# Table of formation energy, density and mean nearest-neighbour distance, crystals that contain cobalt

For 13 crystals that contain cobalt, formation energy, density and mean nearest-neighbour distance were calculated with WC, using SIESTA 5.4.2. The results are tabulated below. Atomic masses were taken from the formulas. They are not calculation output.

| crystal | formation energy (eV/atom) | density (g/cm³) | mean nearest-neighbour distance (Å) | mean atomic mass (u) |
|---|---|---|---|---|
| CoAg3 (Imm2) | 0.3479 | 10.2 | 2.7310 | 95.64 |
| Cd2CoNiSb8 (P-1) | 0.0501 | 7.7 | 2.5739 | 109.71 |
| CoCu5Ag2 (P3m1) | 0.1882 | 9.6 | 2.5345 | 74.05 |
| Ti2Co (antifluorite) | −0.0234 | 5.5 | 2.4805 | 51.56 |
| Fe2Co2Ni3Pd (Pmm2) | −0.0401 | 9.4 | 2.4706 | 64.01 |
| AlCo (CsCl type) | −0.6165 | 6.3 | 2.4531 | 42.96 |
| ZrHfCo4Ge4 (Cmmm) | −0.4528 | 9.2 | 2.4203 | 79.60 |
| HfCoNiSi2 (C2/m) | −0.7842 | 8.8 | 2.3578 | 70.46 |
| Co3Pt2Si10 (I4/mmm) | −0.5146 | 6.7 | 2.3377 | 56.52 |
| Co3Ru2Si10 (I4/mmm) | −0.4249 | 5.4 | 2.3244 | 43.99 |
| Co2Ni3Si10 (I4/mmm) | −0.4860 | 4.9 | 2.3108 | 38.32 |
| Co2SiGe (P2_1/c) | −0.4000 | 7.4 | 2.2842 | 54.65 |
| La2MnCoO6 (R-3) | −2.6601 | 7.1 | 2.0224 | 48.77 |

Mean nearest-neighbour distance and formation energy tend to rise together: where mean nearest-neighbour distance is larger, formation energy is usually higher. An exception: AlCo has a larger mean nearest-neighbour distance than Co2SiGe (2.4531 Å, 2.2842 Å), while its formation energy of −0.6165 eV/atom is lower than the −0.4000 eV/atom of Co2SiGe. The same break in the trend shows for HfCoNiSi2 and Co2Ni3Si10. The mean nearest-neighbour distance of HfCoNiSi2 is larger, 2.3578 Å against 2.3108 Å, while its formation energy (−0.7842 eV/atom) is lower than that of Co2Ni3Si10 (−0.4860 eV/atom).